For 11 crystals that contain lead, the table gives the densities of states near the Fermi level as calculated with PBEsol+D3(BJ) in GPAW 26.7.0. The crystal structures were relaxed beforehand with r2SCAN, a different method from the one used for these values. Only the formula is needed for the mean atomic mass, so it does not depend on the calculations.

```json
[
  {"crystal": "ZnPb3 (P6_3/mmc)", "mean atomic mass (u)": 171.7, "DOS within 0.2 eV of the Fermi level (states/eV per atom)": 0.50},
  {"crystal": "AuSn2Pb2 (Ccc2)", "mean atomic mass (u)": 169.8, "DOS within 0.2 eV of the Fermi level (states/eV per atom)": 0.52},
  {"crystal": "AgSn2Pb2 (Ccc2)", "mean atomic mass (u)": 151.9, "DOS within 0.2 eV of the Fermi level (states/eV per atom)": 0.53},
  {"crystal": "CaSnPb2 (P4/mmm)", "mean atomic mass (u)": 143.3, "DOS within 0.2 eV of the Fermi level (states/eV per atom)": 0.37},
  {"crystal": "CuSn2Pb2 (Ccc2)", "mean atomic mass (u)": 143.1, "DOS within 0.2 eV of the Fermi level (states/eV per atom)": 0.52},
  {"crystal": "GePb2C (R3m)", "mean atomic mass (u)": 124.8, "DOS within 0.2 eV of the Fermi level (states/eV per atom)": 0.25},
  {"crystal": "GePb5C4 (Imm2)", "mean atomic mass (u)": 115.7, "DOS within 0.2 eV of the Fermi level (states/eV per atom)": 0.11},
  {"crystal": "Si3Sn6Pb (Cm)", "mean atomic mass (u)": 100.4, "DOS within 0.2 eV of the Fermi level (states/eV per atom)": 0.04},
  {"crystal": "NaLaPb2O6 (P4/mmm)", "mean atomic mass (u)": 67.2, "DOS within 0.2 eV of the Fermi level (states/eV per atom)": 0.21},
  {"crystal": "Be2PbP2 (P-3m1)", "mean atomic mass (u)": 57.4, "DOS within 0.2 eV of the Fermi level (states/eV per atom)": 0.18},
  {"crystal": "AgPbBO4 (I-4)", "mean atomic mass (u)": 55.7, "DOS within 0.2 eV of the Fermi level (states/eV per atom)": 0.30}
]
```

- Of all the crystals listed, AgSn2Pb2 has the highest density of states near the Fermi level (0.53 states/eV per atom) and Si3Sn6Pb the lowest (0.04 states/eV per atom).
- On the whole, the density of states near the Fermi level is higher where the mean atomic mass is higher.
- GePb5C4 goes against this tendency. Its mean atomic mass is higher than that of AgPbBO4 (115.7 u against 55.7 u), yet its density of states near the Fermi level, 0.11 states/eV per atom, is lower than the 0.30 states/eV per atom of AgPbBO4.
- Another case to look at is ZnPb3 compared with AgSn2Pb2. Although ZnPb3 has the higher mean atomic mass of the two, at 171.7 u against 151.9 u, its density of states near the Fermi level is lower: 0.50 states/eV per atom for ZnPb3, 0.53 states/eV per atom for AgSn2Pb2.
- The series CuSn2Pb2 0.52 states/eV per atom, AgSn2Pb2 0.53 states/eV per atom, AuSn2Pb2 0.52 states/eV per atom replaces one element by the next in its group, yet the density of states near the Fermi level rises at some steps and falls at others.